# Crystals of space group F-43m, volume per atom, minimum optical phonon frequency, elastic constant C44 and elastic constant C11

The 14 crystals of space group F-43m in the table are listed with their volume per atom, minimum optical phonon frequency, elastic constant C44 and elastic constant C11. These were obtained from calculations with MACE-MPA-0 in MACE 0.3.16.

```
crystal      volume per atom (Å³)  min. optical phonon at Γ (cm⁻¹)  C44 (GPa)  C11 (GPa)
TaNbRuW                    16.359                              133      104.3      492.4
ScTiIr6B                   14.227                               91      138.8      455.4
BaSrHfGeO6                 13.069                               71      106.8      276.5
Mg4HfSiO8                  10.813                              141       78.4      224.4
MgSc4ZnO8                  12.249                              115       86.2      217.8
GaFe2Pt                    13.571                              144       95.7      216.9
ZnIn4CuO8                  13.213                               72       61.3      172.4
AlMo4Se8                   20.831                               49       39.4      125.8
MgTi4ZnS8                  19.127                               45       35.3      110.9
CoAg2Sn                    16.881                              107       49.4      100.9
GaNi4CuSe8                 19.210                               77       34.1       98.1
Ta4AlTe4Se4                25.753                               54       29.9       97.1
LiCdPtSn                   17.893                               95       42.3       93.5
LiAgPtSn                   17.201                              112       45.8       92.8
```

Highest value of elastic constant C11: TaNbRuW, 492.4 GPa. Lowest value: LiAgPtSn, 92.8 GPa. In most cases, a crystal whose elastic constant C44 is higher also has a higher elastic constant C11. LiAgPtSn and MgTi4ZnS8 run against this tendency. LiAgPtSn has the higher elastic constant C44, 45.8 GPa against 35.3 GPa, but its elastic constant C11, 92.8 GPa, is lower than the 110.9 GPa of MgTi4ZnS8. Another counterexample: the elastic constant C44 is higher for GaFe2Pt (95.7 GPa) than for Mg4HfSiO8 (78.4 GPa), whereas the elastic constant C11 is lower for GaFe2Pt (216.9 GPa) than for Mg4HfSiO8 (224.4 GPa). The 3 crystals that contain tin have a mean elastic constant C11 of 95.7 GPa. The others have a mean of 226.2 GPa.